**Minimum direct gap and ionisation energy of sheets that contain selenium**

Using VASP 6.6.1 at the HSE06 level, we obtained the minimum direct gap and ionisation energy of 6 sheets that contain selenium, as listed below. The crystal structures used here had previously been relaxed with r2SCAN+rVV10.

| crystal | form | minimum direct gap (eV) | ionisation energy (eV) |
|---|---|---|---|
| Ge2TeSe | single layer | 1.27 | 4.471 |
| Ge4TeSe3 | single layer | 1.59 | 4.737 |
| Ge2Bi2Se5 | 2 layers | 0.88 | 5.647 |
| PtSnSe4 | 2 layers | 1.68 | 5.980 |
| Sc2Ge2Se5 | 2 layers | 1.25 | 5.987 |
| SnSe | 3 layers | 1.65 | 4.731 |

At 1.68 eV, the minimum direct gap of PtSnSe4 is the largest in the table. That of Ge2Bi2Se5, 0.88 eV, is the smallest. In the present data, ionisation energy and minimum direct gap vary largely independently of each other.